Each row holds one of 14 crystals that contain platinum, with its volume per atom and maximum atomic spin moment as calculated by PBEsol in VASP.

| crystal | structure | volume per atom (Å³) | max. spin moment of an atom (μB) |
|---|---|---|---|
| MnPtSb | half-Heusler | 19.29 | 3.8 |
| LaGdPt4 | F-43m | 18.89 | 6.8 |
| Mn3Ni2PtSb3 | P3m1 | 17.39 | 3.7 |
| Hf2CoPt3Si4 | P-4m2 | 14.96 | 0.4 |
| CoPtW6 | P4/mmm | 14.90 | 0.0 |
| CrPdPt2 | P4/mmm | 14.26 | 2.6 |
| VPdPtSi | Pmc2_1 | 14.00 | 0.9 |
| ZnCo3PdPt3 | P4mm | 13.12 | 1.9 |
| FeCuPt2F12 | P-1 | 12.76 | 3.9 |
| Co2NiPtSi2Ge2 | Pmm2 | 12.64 | 0.4 |
| Fe3CoNi4Pt4 | Pmm2 | 12.37 | 3.0 |
| Co3Ni2Pt3 | Pmm2 | 12.30 | 1.8 |
| MnNi5CuPt | Pmmm | 11.38 | 3.2 |
| Fe6NiPt | P-6m2 | 10.80 | 1.2 |

The table's largest maximum atomic spin moment belongs to LaGdPt4 (6.8 μB), its smallest to CoPtW6 (0.0 μB). Knowing the volume per atom of a crystal here tells little about its maximum atomic spin moment.

The 3 crystals that contain silicon have a mean maximum atomic spin moment of 0.6 μB. The others average 2.9 μB. With volumes per atom of 12.76 Å³ and 12.64 Å³, FeCuPt2F12 and Co2NiPtSi2Ge2 are almost alike in this respect. Their maximum atomic spin moments, 3.9 μB and 0.4 μB, are not.